Table of minimum optical phonon frequency, density and volume per atom for crystals of space group R3m

Below are calculated minimum optical phonon frequency, density and volume per atom for 10 crystals of space group R3m. Method: PBEsol, program: the unnamed code. The mean atomic mass is simply taken from each formula and isn't part of the calculated results.

| crystal | mean atomic mass (u) | min. optical phonon at Γ (cm⁻¹) | density (g/cm³) | volume per atom (Å³) |
|---|---|---|---|---|
| In2SbP | 95.59 | 38.7 | 5.321 | 29.83 |
| CdSnPb2Se4 | 120.18 | 44.2 | 7.591 | 26.29 |
| Ga3In4As7 | 85.21 | 26.4 | 5.478 | 25.83 |
| GaIn3P4 | 67.26 | 44.5 | 4.641 | 24.06 |
| Al2Ga3As5 | 63.77 | 42.8 | 4.658 | 22.73 |
| Al4GaAs4P | 50.83 | 50.8 | 3.785 | 22.30 |
| TlBAsP | 80.27 | 43.6 | 6.761 | 19.71 |
| ZrHfC | 93.91 | 167.4 | 9.541 | 16.34 |
| NbVPC | 46.71 | 218.1 | 6.324 | 12.26 |
| TiMoN | 52.61 | 202.6 | 7.316 | 11.94 |

The minimum optical phonon frequency runs from 26.4 cm⁻¹ for Ga3In4As7 up to 218.1 cm⁻¹ for NbVPC. Volume per atom and minimum optical phonon frequency tend to move in opposite directions here. The crystals with a larger volume per atom mostly show a lower minimum optical phonon frequency.

Compare CdSnPb2Se4 and Al2Ga3As5: CdSnPb2Se4 has a volume per atom of 26.29 Å³ and Al2Ga3As5 one of 22.73 Å³, so CdSnPb2Se4 has the larger volume per atom. Its minimum optical phonon frequency is higher, though: 44.2 cm⁻¹ for CdSnPb2Se4, 42.8 cm⁻¹ for Al2Ga3As5. 4 of the crystals contain arsenic. Their minimum optical phonon frequency averages 40.9 cm⁻¹, while the others come to 119.2 cm⁻¹.